### Crystals of space group Pm that contain nitrogen: band gap and formation energy

This table covers 18 crystals of space group Pm that contain nitrogen. The columns give band gap and formation energy, calculated with PBEsol in VASP.

| crystal | band gap (eV) | formation energy (eV/atom) |
|---|---|---|
| Al2In4Sb2PN3 | 0.000 | −0.2049 |
| Ga5InAs4N2 | 0.000 | −0.1420 |
| Hf3Ti2MoN6 | 0.000 | −1.7028 |
| Zr5HfC2N4 | 0.000 | −1.6692 |
| TaNbVCN2 | 0.000 | −0.8752 |
| Hf2TaCN2 | 0.000 | −1.5012 |
| TiMoCN | 0.000 | −0.8796 |
| NbMo2CN2 | 0.000 | −0.5862 |
| ZrHf2CN2 | 0.000 | −1.6882 |
| NbVCN | 0.000 | −0.7456 |
| Sn2CN4 | 0.179 | 0.6018 |
| Y2AlBN4 | 0.331 | −1.2576 |
| Y2Sc3In3N8 | 0.833 | −1.1472 |
| Rb2SeS2N2O3 | 1.038 | −0.5058 |
| Ba3SrBr2N2 | 1.046 | −1.3721 |
| Sc4GaIn3N8 | 1.065 | −0.9687 |
| Si3Ge2PbN8 | 1.423 | −0.4409 |
| Sc3Al3B2N8 | 1.925 | −1.2512 |

The formation energy is highest for Sn2CN4 (0.6018 eV/atom) and lowest for Hf3Ti2MoN6 (−1.7028 eV/atom). Sorting by band gap gives no clear order in the formation energy. The mean formation energy is −1.6403 eV/atom for the 4 crystals that contain hafnium. It is −0.6982 eV/atom for the rest.